Table of net spin moment per atom and density of states near the Fermi level: films with (001) faces

Listed below are 12 films with (001) faces with their net spin moment per atom and density of states near the Fermi level. All values were calculated with WC, using SIESTA. Relaxation of the structures was done first, with PBEsol.

| crystal | crystal structure | film | net moment per atom (μB) | DOS within 0.2 eV of the Fermi level (states/eV per atom) |
|---|---|---|---|---|
| NiPd(001) | C2/m | 13.0 Å | 0.5 | 1.55 |
| CoNi4(001) | C2/m | 10.5 Å | 0.9 | 1.49 |
| Fe(001) | – | 13 Å, Fe at the surface | 2.4 | 1.09 |
| CoCu(001) | P2/m | 6.1 Å | 0.8 | 1.00 |
| Ta2Fe7(001) | – | 13 Å, Ta at the surface | 1.7 | 0.97 |
| Fe7Mo2(001) | – | 13 Å, Mo at the surface | 1.7 | 0.96 |
| Al3Fe2(001) | I4/mmm | 21.4 Å | 0.0 | 0.84 |
| Fe2CoPt(001) | Cmcm | 4.1 Å | 2.1 | 0.79 |
| MnS2(001) | Pa-3 | 10.9 Å | 0.6 | 0.72 |
| MnSi(001) | P2_13 | 8.9 Å | 0.8 | 0.54 |
| MnCu2Sn(001) | Cmcm | 4.3 Å | 1.0 | 0.53 |
| Fe2MoB4(001) | Immm | 12.5 Å | 0.3 | 0.48 |

Of the crystals listed, Fe(001) has the largest net spin moment per atom (2.4 μB). The smallest belongs to Al3Fe2(001) (0.0 μB). Knowing the net spin moment per atom of a crystal in this table says little about its density of states near the Fermi level.